Below are Debye temperature, volume per atom and density of 10 crystals of three elements. All values were calculated with bond-order in LAMMPS.

```
crystal   structure  elastic Debye temperature (K)  volume per atom (Å³)  density (g/cm³)
ZnCdTe2       P-4m2                            198                30.609             5.87
ZnCdTe2       I-42d                            198                30.524             5.89
ZnCd2Te3     Cmc2_1                            192                31.686             5.88
ZnCdTe2        P3m1                            192                30.706             5.85
Cd2TeSe      Pmn2_1                            189                30.582             5.86
ZnCd2Te3         Cm                            187                31.681             5.88
Cd2TeSe        P3m1                            186                30.671             5.84
Cd2TeSe         R3m                            185                30.657             5.84
Cd4TeSe3      P-43m                            182                29.082             5.81
ZnCd4Te5        R3m                            178                32.669             5.86
```

Where the Debye temperature is higher, the density is usually higher too. An exception: Cd2TeSe (P3m1) has a higher Debye temperature than ZnCd4Te5 (186 K against 178 K), while its density is lower (5.84 g/cm³ against 5.86 g/cm³). The tendency also fails for ZnCdTe2 (P3m1) and ZnCd2Te3 (Cm). With 192 K against 187 K, ZnCdTe2 (P3m1) has the higher Debye temperature, while its density is lower: 5.85 g/cm³ against 5.88 g/cm³.